Below are change in volume per atom, gap between filled and empty levels and distance to the site's neighbours of 12 point defects in crystals that contain oxygen. All values come from r2SCAN calculations in the unnamed code.

| crystal | crystal structure | defect | change in volume (%) | gap between filled and empty levels (eV) | mean distance to neighbours (Å) |
|---|---|---|---|---|---|
| In2O3 | R3m | Ge-doped, cell of 35 atoms | −1.8 | 0.000 | 1.860 |
| Al2Ga2GeO8 | C2/m | Cl-doped, cell of 26 atoms | 4.4 | 0.000 | 2.501 |
| GaAgO2 | R-3m | 7.69% Hg | 0.8 | 0.000 | 2.219 |
| Li2O | Pnma | 25% P | 26.4 | 0.000 | 2.590 |
| Ta2O5 | Cmmm | 12.5% Sn | 1.1 | 0.000 | 2.048 |
| KNbO3 | R3m | Ir-doped, cell of 45 atoms | −2.0 | 0.000 | 1.969 |
| SrTiO3 | I4/mcm | Bi-doped, cell of 40 atoms | 3.6 | 0.000 | 2.140 |
| Sc2O3 | R-3c | 25% Pb | 7.9 | 0.060 | 2.400 |
| MgSiO3 | Cmcm | 25% Bi | 28.4 | 0.791 | 2.366 |
| Hf3Ti3N4O6 | Amm2 | 16.7% Cl | 11.3 | 0.946 | 2.568 |
| LiNbO3 | R3c | 25% Cu | 1.4 | 1.393 | 2.371 |
| CaWO4 | I4_1/a | 10% Mg | −1.6 | 4.488 | 2.352 |

The change in volume per atom is largest for MgSiO3 with 25% Bi, at 28.4 %, and smallest for Ir-doped KNbO3, at −2.0 %. Where the distance to the site's neighbours is larger, the change in volume per atom is mostly larger as well.

An exception: the distance to the site's neighbours of Cl-doped Al2Ga2GeO8 is larger than that of MgSiO3 with 25% Bi (2.501 Å against 2.366 Å), whereas its change in volume per atom is smaller (4.4 % against 28.4 %). MgSiO3 with 25% Bi and CaWO4 with 10% Mg have nearly the same distance to the site's neighbours (2.366 Å and 2.352 Å) but clearly different change in volume per atom (28.4 % and −1.6 %).